The table lists the mean nearest-neighbour distance and surface energy of 14 films with (100) faces, calculated with PBEsol in the unnamed plane-wave code.

| crystal | crystal structure | film | mean nearest-neighbour distance (Å) | surface energy (J/m²) |
|---|---|---|---|---|
| Fe2B(100) | I4/mcm | 5.0 Å | 2.064 | 3.73 |
| VIr3(100) | I4/mmm | 3.8 Å | 2.441 | 3.34 |
| TiW2(100) | Fmmm | 4.7 Å | 2.547 | 3.33 |
| Hf3Ge2(100) | P4/mbm | 10.6 Å | 2.680 | 2.39 |
| Co4Pd3(100) | C2/m | 10.4 Å | 2.460 | 2.28 |
| HfTi3(100) | Imm2 | 6.0 Å | 2.759 | 2.03 |
| NiPdSi2(100) | Pmn2_1 | 5.1 Å | 2.277 | 1.72 |
| WO3(100) | P4/ncc | 13.1 Å | 1.795 | 0.92 |
| NaScZn4N4(100) | P2/m | 11.5 Å | 2.043 | 0.77 |
| VMnO4(100) | Cmmm | 12.6 Å | 1.821 | 0.76 |
| SnSiO4(100) | I-4 | 10.5 Å | 1.694 | 0.62 |
| Cu2GeS3(100) | Imm2 | 7.5 Å | 2.209 | 0.42 |
| Cd3Hg2SeS4(100) | I-4m2 | 4.2 Å | 2.461 | 0.28 |
| CsCuBrCl2(100) | Cmcm | 10.8 Å | 2.640 | 0.15 |

In this set of crystals, surface energy and mean nearest-neighbour distance appear to be unrelated. No crystal in the table exceeds the surface energy of Fe2B(100), which is 3.73 J/m², and none falls below that of CsCuBrCl2(100), which is 0.15 J/m². The 3 crystals that contain oxygen have a mean surface energy of 0.77 J/m². For the others the mean is 1.86 J/m².